**Calculated band gap and volume per atom of crystals that contain sulfur**

Using GPAW 26.7.0 with r2SCAN+D3(BJ), I calculated the band gap and volume per atom of 7 crystals that contain sulfur, and these are the values.

| crystal | band gap (eV) | volume per atom (Å³) |
|---|---|---|
| WSnSeS3 (P3m1) | 0.000 | 20.7 |
| TaMo3Se3S5 (P3m1) | 0.000 | 19.2 |
| HfTiTeSe2S (P3m1) | 0.000 | 24.2 |
| ZnHgSeS (P3m1) | 0.743 | 24.0 |
| WS2 (R3m) | 1.157 | 17.9 |
| Se5S (P1) | 1.248 | 26.3 |
| Ga8Se5S3 (P3m1) | 1.587 | 23.4 |

Across these crystals, the volume per atom shows no clear dependence on the band gap.